Summary of density, maximum zone-centre phonon frequency without LO shift and elastic constant C12 across crystals that contain oxygen

The table lists density, maximum zone-centre phonon frequency without LO shift and elastic constant C12 for 11 crystals that contain oxygen, calculated with MACE-MPA-0 in MACE.

| crystal | density (g/cm³) | max. phonon at Γ, no LO shift (cm⁻¹) | C12 (GPa) |
|---|---|---|---|
| Mg4TiSiO8 (F-43m) | 3.5 | 783.43 | 108 |
| GeO2 (P3_221) | 4.0 | 850.60 | 23 |
| YScTi2O6 (P-3m1) | 4.4 | 573.09 | 169 |
| MgCu3O4 (P-43m) | 4.9 | 454.70 | 119 |
| YScTi2O6 (P3m1) | 4.9 | 488.98 | 185 |
| Ni3SO6 (R3) | 5.4 | 716.73 | 171 |
| Na2TaNbO6 (P4/m) | 5.6 | 880.11 | 69 |
| CaBiAsO6 (P312) | 5.7 | 610.69 | 120 |
| Mg2HfGeO6 (R3) | 6.0 | 665.96 | 111 |
| NbRu2PbO6 (P4/mmm) | 8.2 | 858.33 | 102 |
| CoCuIr4O8 (F-43m) | 10.3 | 483.47 | 145 |

Of all entries, Na2TaNbO6 has the highest maximum zone-centre phonon frequency without LO shift at 880.11 cm⁻¹, while MgCu3O4 has the lowest at 454.70 cm⁻¹. In most cases a higher maximum zone-centre phonon frequency without LO shift comes with a lower elastic constant C12. Not every pair follows this. For Ni3SO6 the maximum zone-centre phonon frequency without LO shift is 716.73 cm⁻¹, for MgCu3O4 it is 454.70 cm⁻¹, yet the elastic constant C12 of Ni3SO6, at 171 GPa, is higher than the 119 GPa of MgCu3O4. For GeO2 and NbRu2PbO6 the maximum zone-centre phonon frequency without LO shift is close, 850.60 cm⁻¹ against 858.33 cm⁻¹, while the elastic constant C12 clearly differs, 23 GPa against 102 GPa.